We compute the formation energy, minimum direct gap, density and mean nearest-neighbour distance of 16 crystals of four elements with LDA, using SIESTA 5.4.2, and collect the results in the table.

```
crystal,formation energy (eV/atom),minimum direct gap (eV),density (g/cm³),mean nearest-neighbour distance (Å)
Ba3CaTa2O9 (P-3m1),-3.595,3.350,7.534,2.16
Ba3SrTa2O9 (P-3m1),-3.513,3.429,7.487,2.16
KNaNb2O6 (R3),-3.014,2.013,4.700,2.05
Sr2TiPbO6 (P4/mmm),-2.858,1.075,6.643,2.12
TaNbAg2O6 (R3),-2.361,1.468,8.370,2.03
LiBiSCl2 (Cmcm),-1.355,2.348,5.153,2.51
Li2H2SO (Pm),-1.345,3.178,1.756,1.43
RbNaPb2I6 (P4/mmm),-1.131,1.037,4.522,3.34
Mg2Zn4Se5S (P3m1),-0.817,1.629,4.454,2.44
NaZnHI2 (Pmmm),-0.787,1.030,4.928,2.54
Zn3CdHgS5 (R3m),-0.653,0.896,5.247,2.35
AlGe2SbS5 (P3m1),-0.621,0.590,4.266,2.57
ScInBN3 (P3m1),-0.541,1.480,6.157,2.08
Hg2SnPb2S5 (R3m),-0.493,0.500,7.994,2.80
Al2GaIn4P7 (R3m),-0.319,0.841,4.139,2.42
ZnInSbTe (R3m),-0.139,0.243,5.739,2.66
```

Where the formation energy is higher, the minimum direct gap is usually smaller. Li2H2SO and Sr2TiPbO6 run against this tendency: Li2H2SO has the higher formation energy of the two (-1.345 eV/atom against -2.858 eV/atom), yet its minimum direct gap, 3.178 eV, is larger than that of Sr2TiPbO6, 1.075 eV. The table places Ba3SrTa2O9 at the top in minimum direct gap, with 3.429 eV, and ZnInSbTe at the bottom, with 0.243 eV.